All values in the table are calculated. They cover the maximum shift of a host atom and density of states near the Fermi level of 9 point defects in crystals that contain platinum and come from PBE runs in GPAW.

```
crystal  crystal structure                               defect  max. shift of a host atom (Å)  DOS within 0.4 eV of the Fermi level (states/eV per atom)
PtTe                  R-3m         Pt vacancy, cell of 27 atoms                           0.65                                                       0.50
AlPtMo6               Pm-3     C interstitial, cell of 33 atoms                           0.39                                                       0.65
Hg4Pt                Im-3m         Hg vacancy, cell of 24 atoms                           0.26                                                       0.27
BaPtSi               P2_13         Pt vacancy, cell of 23 atoms                           0.26                                                       0.35
BaPtSb               P-6m2         Sb vacancy, cell of 23 atoms                           0.18                                                       0.55
PtTeSe               P-3m1  Se-on-Te antisite, cell of 24 atoms                           0.09                                                       0.37
Ga2Pt         antifluorite    Pt interstitial, cell of 25 atoms                           0.09                                                       0.41
MgPtO2                R-3m  Pt-on-Mg antisite, cell of 28 atoms                           0.05                                                       0.63
Al2Pt         antifluorite         Pt vacancy, cell of 47 atoms                           0.04                                                       0.38
```

Knowing the density of states near the Fermi level of a crystal here says little about its maximum shift of a host atom. Of these crystals, the Pt vacancy in PtTe has the largest maximum shift of a host atom, at 0.65 Å, whilst the Pt vacancy in Al2Pt has the smallest maximum shift of a host atom, at 0.04 Å.